Exercise: effective electron mass, Young's modulus, effective hole mass and Poisson's ratio for a set of crystals that contain antimony

The table below listed the effective electron mass, Young's modulus, effective hole mass and Poisson's ratio of 8 crystals that contain antimony, all calculated with r2SCAN+rVV10 in the unnamed plane-wave code.

| crystal | structure | electron mass (mₑ) | Young's modulus (GPa) | hole mass (mₑ) | Poisson's ratio |
|---|---|---|---|---|---|
| YNiSb | half-Heusler | 0.760 | 157.30 | 0.23 | 0.2412 |
| AlGaSbAs | R3m | 0.228 | 97.79 | 0.15 | 0.2505 |
| ScPb2SbO6 | P4/mmm | 0.295 | 231.84 | 0.62 | 0.2657 |
| Y4NiPt3Sb4 | P-43m | 0.775 | 143.12 | 0.15 | 0.2793 |
| In6SbAs2P3 | P31m | 0.041 | 75.37 | 0.10 | 0.2962 |
| SrBiSbO6 | P312 | 0.456 | 115.26 | 3.83 | 0.2983 |
| PbSbS2Br | C2/m | 0.351 | 33.42 | 0.82 | 0.3331 |
| Sb2Te2S | R3m | 0.128 | 34.40 | 0.60 | 0.3388 |

In this set, the Young's modulus ranged from 33.42 GPa for PbSbS2Br to 231.84 GPa for ScPb2SbO6. As a rule, though not without exceptions, the crystals with the higher Poisson's ratio were those with the lower Young's modulus. For Y4NiPt3Sb4 compared with AlGaSbAs, the tendency was reversed. The Poisson's ratio was 0.2793 against 0.2505, while the Young's modulus was 143.12 GPa against 97.79 GPa, so Y4NiPt3Sb4 had the higher Poisson's ratio and still the higher Young's modulus.